# Table of minimum direct gaps for crystals of three elements

Calculations with TPSS in VASP gave the minimum direct gaps shown below for 15 crystals of three elements. Structural relaxation was done separately, with r2SCAN, prior to these calculations. Mean atomic mass is derived from the formula, not from the calculations.

| crystal | mean atomic mass (u) | minimum direct gap (eV) |
|---|---|---|
| Si4PbC5 (Cm) | 38 | 1.046 |
| TiSnO4 (I4_1md) | 38 | 1.878 |
| ScGa5N6 (P3m1) | 40 | 2.009 |
| YGaO3 (Pnma) | 41 | 4.159 |
| ZrHfO4 (R-3m) | 56 | 3.755 |
| Si4Se7S (C2) | 58 | 2.738 |
| Ga2AsP (R3m) | 61 | 1.146 |
| Hf2SnO6 (P-3m1) | 64 | 3.285 |
| Ag3AsS3 (R3c) | 71 | 1.633 |
| Cd5SeS4 (Imm2) | 77 | 1.079 |
| GaAgSe2 (I-42d) | 84 | 0.523 |
| AlGa2Sb3 (C222_1) | 89 | 0.597 |
| Cd2TeSe (P3m1) | 108 | 0.413 |
| GaAgTe2 (I-42d) | 108 | 0.464 |
| Pb2SeS (P4/nmm) | 131 | 0.398 |

Most crystals with a larger minimum direct gap show a lower mean atomic mass. Hf2SnO6 departs from the tendency relative to Si4PbC5: a larger minimum direct gap (3.285 eV against 1.046 eV) with a higher mean atomic mass (64 u against 38 u).